For 10 crystals of four elements, the minimum direct gap, mean nearest-neighbour distance and density were calculated with optB88-vdW, using SIESTA 5.4.2, and are collected in the table. Values of mean atomic mass are taken from the formula and were not calculated.

```
crystal	minimum direct gap (eV)	mean nearest-neighbour distance (Å)	density (g/cm³)	mean atomic mass (u)
Cd5TeSe2S2 (I-4m2)	0.412	2.65	5.163	91
LiLu4InS8 (F-43m)	0.535	2.55	5.320	77
Sb2Te2ICl (P3m1)	0.639	3.05	5.256	110
CsGeI2Cl (Pmm2)	0.788	2.95	4.324	99
ZnGaS2Cl (P2/m)	0.949	2.43	3.713	47
Y2ZrPbO6 (R32)	1.970	2.13	6.247	57
Ba2ZrTiO6 (P4/mmm)	2.303	2.20	6.037	51
Ca3Ti2SnO9 (P4/mmm)	2.400	2.11	4.306	32
Sr2HfSnO6 (P4/mmm)	2.474	2.23	6.715	57
ZrHfGe2O8 (I-4)	3.762	1.87	7.016	45
```

Crystals with a higher mean atomic mass mostly have a larger mean nearest-neighbour distance as well. An exception is seen for Y2ZrPbO6 and ZnGaS2Cl: Y2ZrPbO6 has the higher mean atomic mass of the two (57 u against 47 u), yet its mean nearest-neighbour distance is smaller (2.13 Å against 2.43 Å). The largest mean nearest-neighbour distance in the table is found for Sb2Te2ICl (3.05 Å), the smallest for ZrHfGe2O8 (1.87 Å).